**Work function and mean nearest-neighbour distance of sheets that contain phosphorus**

Listed below are 19 sheets that contain phosphorus with their work function and mean nearest-neighbour distance, all calculated with PBEsol using GPAW.

```
crystal     work function (eV)  mean nearest-neighbour distance (Å)
TiPbPBr                  4.034                                2.535
MnPTe3                   4.360                                2.510
MnGeP2Te6                4.372                                2.515
AlPS3                    4.605                                2.241
MnPSe3                   4.721                                2.303
Mn2P2Se5S                4.738                                2.246
AsPTeC2                  4.756                                1.987
SnP5                     4.883                                2.326
MnPSeS2                  4.894                                2.174
Ge2P2Te                  4.978                                2.422
Ti2PTe2                  4.998                                2.572
MnPS3                    5.027                                2.143
ZrTiPTe2                 5.034                                2.635
Zr3TiP2Te4               5.075                                2.660
Zr2PTe2                  5.099                                2.716
NiPS3                    5.169                                2.123
P2TeC2                   5.176                                1.983
CdFePBr                  5.361                                2.456
GaP                      5.509                                2.264
```

The work function and the mean nearest-neighbour distance appear unrelated across these crystals. The largest work function in the table belongs to GaP, at 5.509 eV, and the smallest to TiPbPBr, at 4.034 eV. With a work function of 5.027 eV, MnPS3 is close to Zr3TiP2Te4 at 5.075 eV. The mean nearest-neighbour distance of MnPS3, 2.143 Å, differs clearly from the 2.660 Å of Zr3TiP2Te4.